Films with (11-20) faces: surface energy and mean nearest-neighbour distance

The following table contains calculated values of surface energy and mean nearest-neighbour distance for 17 films with (11-20) faces. The calculations were carried out in UPET 0.3.1 with PET-OMAD-S.

```
crystal,crystal structure,film,surface energy (J/m²),mean nearest-neighbour distance (Å)
CdTe(11-20),wurtzite,4.7 Å,0.215,2.75
MgHgTe2(11-20),R3m,9.2 Å,0.240,2.75
Pb3TeSeS(11-20),P3m1,8.7 Å,0.320,2.83
MgCdSe2(11-20),P3m1,8.5 Å,0.365,2.55
LiZnSb(11-20),P6_3mc,6.5 Å,0.509,2.66
Ge3C(11-20),P3m1,7.1 Å,0.548,2.07
CaGe2(11-20),CdI2 type,10.1 Å,0.734,2.69
AlGa2As2P(11-20),P3m1,8.0 Å,0.737,2.39
CaZrBi2(11-20),R-3m,6.5 Å,0.803,2.98
GeSn3C2(11-20),P3m1,7.5 Å,0.925,2.22
MgO(11-20),wurtzite,9.9 Å,1.472,1.94
Be(11-20),hcp,6.8 Å,2.332,2.18
AlN(11-20),wurtzite,6.3 Å,2.344,1.82
TaSi2(11-20),P6_222,8.7 Å,2.348,2.53
Ti4Al2CN(11-20),P-3m1,4.5 Å,2.494,2.18
Nb2CN(11-20),P-6m2,4.5 Å,2.754,2.09
TiTaC2(11-20),R-3m,9.3 Å,3.881,2.11
```

It can be seen that surface energy and mean nearest-neighbour distance mostly run in opposite directions: the crystals with a higher surface energy usually have a smaller mean nearest-neighbour distance. The trend does not hold everywhere. Compared with Ge3C(11-20), TaSi2(11-20) has a higher surface energy (2.348 J/m² against 0.548 J/m²), but its mean nearest-neighbour distance is larger (2.53 Å against 2.07 Å). For CaZrBi2(11-20), the mean nearest-neighbour distance is largest in the table, at 2.98 Å. For AlN(11-20), it is smallest, at 1.82 Å. If AlN(11-20) is compared with TaSi2(11-20), almost equal values of surface energy are found, 2.344 J/m² and 2.348 J/m². The mean nearest-neighbour distance is clearly different, though: 1.82 Å and 2.53 Å.